Calculations with G0W0@PBE in VASP supply the minimum direct gaps of the 18 crystals of space group Fm-3m gathered in the following table. Prior to the calculations, r2SCAN was used to relax the crystal structures. Unlike the other columns, the mean atomic mass comes from the formula, not from the calculations.

| crystal | minimum direct gap (eV) | mean atomic mass (u) |
|---|---|---|
| Cs2LiYCl6 | 7.753 | 57 |
| CaPbF6 | 7.009 | 45 |
| BiF3 | 5.878 | 66 |
| Sr2ZrSnO6 | 5.737 | 48 |
| Cs2SnCl6 | 5.255 | 66 |
| BaSrHf2O6 | 5.183 | 68 |
| Rb2SnCl6 | 5.075 | 56 |
| SbF3 | 4.903 | 45 |
| Cs2TeCl6 | 4.532 | 67 |
| NaTl2RhF6 | 4.480 | 65 |
| AsF3 | 3.530 | 33 |
| KLaTi2O6 | 3.151 | 37 |
| Li3Sb | 3.129 | 36 |
| Sr2GaSbO6 | 2.697 | 46 |
| Rb2TaNbO6 | 2.552 | 54 |
| Ba2TiPbO6 | 2.490 | 63 |
| K2TaBiO6 | 1.954 | 56 |
| Rb2NbBiO6 | 1.152 | 57 |

At the top of the range in minimum direct gap stands Cs2LiYCl6 with 7.753 eV, while Rb2NbBiO6, with 1.152 eV, sits at the bottom. Here the minimum direct gap and the mean atomic mass appear to vary independently of each other.

Averaged over the 8 crystals that contain oxygen, the minimum direct gap comes to 3.115 eV, while the others average 5.154 eV. Going down the group in the series AsF3 3.530 eV, SbF3 4.903 eV, BiF3 5.878 eV, the minimum direct gap increases throughout.

As with any calculations of this type, they do not establish that all of these crystals can be made, and some exist only on paper.